For a first look at films that contain vanadium, the table shows the work function, maximum atomic spin moment and mean nearest-neighbour distance of 7 of them, as calculated with PBE in SIESTA 5.4.2.

```
crystal	crystal structure	film	work function (eV)	max. spin moment of an atom (μB)	mean nearest-neighbour distance (Å)
VPt3(100)	I4/mmm	3.8 Å	5.055	0.9	2.5638
VSe(11-20)	–	7 Å, Se at the surface	4.160	2.6	2.5305
V2SeS(11-20)	–	7 Å, S at the surface	4.239	2.3	2.4270
V2PSe(11-20)	–	7 Å, P at the surface	4.673	1.9	2.4026
VNi4Si2Ge(100)	–	9 Å, V at the surface	3.895	1.9	2.3444
V2SO3(100)	–	9 Å, S at the surface	5.884	1.4	1.9221
VO2(100)	–	9 Å, O at the surface	5.733	1.4	1.8441
```

As a general tendency, the work function is smaller where the maximum atomic spin moment is larger. V2SeS(11-20) and VNi4Si2Ge(100) go against this. With 2.3 μB, V2SeS(11-20) has the larger maximum atomic spin moment (for VNi4Si2Ge(100) it is 1.9 μB), but the work function of V2SeS(11-20), 4.239 eV, is larger than that of VNi4Si2Ge(100), 3.895 eV. The largest maximum atomic spin moment belongs to VSe(11-20) (2.6 μB), and the smallest to VPt3(100) (0.9 μB).